The table lists the minimum optical phonon frequency, maximum zone-centre phonon frequency without LO shift and formation energy of 18 crystals of space group P3m1 that contain nitrogen, calculated with PET-OMat-S in UPET 0.3.1.

| crystal | min. optical phonon at Γ (cm⁻¹) | max. phonon at Γ, no LO shift (cm⁻¹) | formation energy (eV/atom) |
|---|---|---|---|
| Zr2VCN2 | 125.64 | 596.5 | −1.282 |
| TiTaNbN3 | 95.26 | 537.0 | −1.220 |
| TiVMoN3 | 116.68 | 581.3 | −1.003 |
| ZrHfCr4N6 | −60.26 | 569.2 | −0.866 |
| AlGa2B3N6 | 103.94 | 1162.2 | −0.641 |
| VCrMo4N6 | 97.73 | 587.4 | −0.600 |
| Ta2CrMoN4 | 42.70 | 733.8 | −0.596 |
| ScGaInN3 | 98.31 | 596.8 | −0.535 |
| Al6As5N | 36.29 | 681.6 | −0.420 |
| TaW3CN3 | 68.41 | 703.5 | −0.405 |
| VW3N4 | 41.37 | 686.4 | −0.339 |
| EuGeN2 | 93.79 | 693.1 | −0.335 |
| Al3SbPN | 68.23 | 683.5 | −0.305 |
| B3P2N | 200.68 | 967.6 | −0.274 |
| ZnGeN2 | 121.73 | 736.0 | −0.065 |
| InSiCN | 166.81 | 795.5 | −0.062 |
| Ga2BiN3 | 48.82 | 608.1 | 0.065 |
| In2BN3 | −250.04 | 1195.2 | 0.214 |

Where the formation energy is higher, the maximum zone-centre phonon frequency without LO shift is mostly higher as well. Against this, Ga2BiN3 has a higher formation energy than AlGa2B3N6 (0.065 eV/atom against −0.641 eV/atom) but a lower maximum zone-centre phonon frequency without LO shift (608.1 cm⁻¹ against 1162.2 cm⁻¹).

In2BN3 has the highest formation energy in the table (0.214 eV/atom), Zr2VCN2 the lowest formation energy (−1.282 eV/atom). The 3 crystals that contain indium have a mean formation energy of −0.128 eV/atom, the others one of −0.552 eV/atom. The table gives imaginary phonon frequencies as negative numbers. Any such value means the structure is not stable in this form.